Band gaps: crystals of space group P-3m1 that contain silver

We calculated the band gaps of 13 crystals of space group P-3m1 that contain silver with r2SCAN, using GPAW 26.7.0. The table collects the results. Before these calculations, the structures had been relaxed with PBEsol. Mean atomic mass comes straight from the formula, not from the calculations.

```
crystal	band gap (eV)	mean atomic mass (u)
Al2CuAg	0.00	56.3
CuAgSn2	0.00	102.2
AlAg	0.00	67.4
Ag2AuCl3	0.50	86.5
AlGaAg2O4	1.51	47.1
K3Cr2AgO8	2.26	32.7
RbAgBr2	2.79	88.3
RbAgI2	2.85	111.8
KAgBr2	2.85	76.7
K2AgBr3	3.08	71.0
RbAgCl2	3.11	66.1
K2AgI3	3.13	94.5
K2AgCl3	3.37	48.7
```

In RbAgCl2 3.11 eV, RbAgBr2 2.79 eV, RbAgI2 2.85 eV, one element moves down its group, and the band gap shows no steady trend. Knowing the mean atomic mass of a crystal in this table tells us little about its band gap. Averaged over the 3 crystals that contain aluminium, the band gap is 0.50 eV. Over the remaining ones it is 2.39 eV.